## Calculated surface energy, mean nearest-neighbour distance and electron affinity of films with (010) faces

Listed below are 14 films with (010) faces together with their surface energy, mean nearest-neighbour distance and electron affinity, as calculated with PBEsol in GPAW 26.7.0.

```
crystal           crystal structure    film  surface energy (J/m²)  mean nearest-neighbour distance (Å)  electron affinity (eV)
MgZn2CdO4(010)                 Amm2   7.9 Å                  2.462                               1.9081                    5.57
GeSnO4(010)                  P2_1/c   4.9 Å                  1.328                               1.8565                    6.25
Al4AsP3(010)                     Cm   3.9 Å                  0.767                               2.3136                    3.85
In3SbP2(010)                   Imm2  12.9 Å                  0.684                               2.5795                    4.14
In4AsP3(010)                     Cm   6.3 Å                  0.626                               2.5332                    4.30
Rb2CaHfSe4(010)                C2/m  10.1 Å                  0.447                               2.8012                    3.70
Pb3TeSe2(010)                  C2/c  19.8 Å                  0.393                               2.9899                    4.40
Ge2SeS(010)                      Cm   9.6 Å                  0.382                               2.4472                    4.16
Cd5HgTe3Se3(010)                 Cm   6.7 Å                  0.309                               2.6383                    4.09
CaCl2(010)                     Pnnm  12.8 Å                  0.279                               2.6808                    2.56
HfTiS4(010)                    Cmmm   8.4 Å                  0.256                               2.3500                    5.94
InTe(010)                      C2/m   4.4 Å                  0.149                               2.8292                    4.38
KNa2Cl3(010)                   Immm  11.8 Å                  0.122                               2.8373                    1.47
CsI3(010)                      Pnma  17.0 Å                  0.063                               3.1303                    3.84
```

On the whole, the mean nearest-neighbour distance is smaller in crystals whose surface energy is higher, although not in every case. A counterexample is provided by Rb2CaHfSe4(010) and HfTiS4(010). With a surface energy of 0.447 J/m², Rb2CaHfSe4(010) lies above HfTiS4(010) at 0.256 J/m², but its mean nearest-neighbour distance, at 2.8012 Å, is larger than the 2.3500 Å found for HfTiS4(010). The mean nearest-neighbour distance is largest for CsI3(010) (3.1303 Å) and smallest for GeSnO4(010) (1.8565 Å).